### Data brief: ionisation energy, electron affinity and band gap of films with (11-20) faces

Using BLYP in SIESTA, the ionisation energy, electron affinity and band gap were calculated for 12 films with (11-20) faces, and the results are tabulated below. The crystal structures had been relaxed beforehand with PBE.

<table>
<tr><th>crystal</th><th>crystal structure</th><th>film</th><th>ionisation energy (eV)</th><th>electron affinity (eV)</th><th>band gap (eV)</th></tr>
<tr><td>Y2Ni2BiSb(11-20)</td><td>R3m</td><td>4.5 Å</td><td>2.91</td><td>2.420</td><td>0.49</td></tr>
<tr><td>CaZrPN(11-20)</td><td>R3m</td><td>7.1 Å</td><td>3.13</td><td>2.300</td><td>0.83</td></tr>
<tr><td>Pb4TeSeS2(11-20)</td><td>R3m</td><td>11.0 Å</td><td>4.28</td><td>3.435</td><td>0.85</td></tr>
<tr><td>Ga2InSb2As(11-20)</td><td>P3m1</td><td>6.6 Å</td><td>4.40</td><td>3.938</td><td>0.46</td></tr>
<tr><td>Si3Ge(11-20)</td><td>R3m</td><td>3.9 Å, H-capped</td><td>4.85</td><td>2.562</td><td>2.28</td></tr>
<tr><td>CdPbSeS(11-20)</td><td>R3m</td><td>6.3 Å</td><td>5.05</td><td>3.423</td><td>1.63</td></tr>
<tr><td>Na3I2Cl(11-20)</td><td>P-3m1</td><td>6.6 Å</td><td>5.09</td><td>1.924</td><td>3.16</td></tr>
<tr><td>ZnGeN2(11-20)</td><td>R3m</td><td>4.8 Å</td><td>5.29</td><td>4.729</td><td>0.56</td></tr>
<tr><td>Cd2HgSeS2(11-20)</td><td>P3m1</td><td>4.3 Å</td><td>5.39</td><td>3.471</td><td>1.92</td></tr>
<tr><td>MgAlGaO4(11-20)</td><td>R3m</td><td>7.9 Å</td><td>5.51</td><td>3.125</td><td>2.39</td></tr>
<tr><td>MgZn4Se4S(11-20)</td><td>R3m</td><td>8.1 Å</td><td>5.58</td><td>3.252</td><td>2.33</td></tr>
<tr><td>YAlO3(11-20)</td><td>R-3c</td><td>8.0 Å</td><td>6.07</td><td>2.055</td><td>4.02</td></tr>
</table>

As a tendency, a larger band gap goes with a higher ionisation energy. Compare Si3Ge(11-20) with ZnGeN2(11-20): the band gap is 2.28 eV against 0.56 eV, so larger for Si3Ge(11-20), while the ionisation energy of Si3Ge(11-20) is lower, 4.85 eV against 5.29 eV. The band gap of YAlO3(11-20) is the largest in the table, at 4.02 eV, and that of Ga2InSb2As(11-20) the smallest, at 0.46 eV.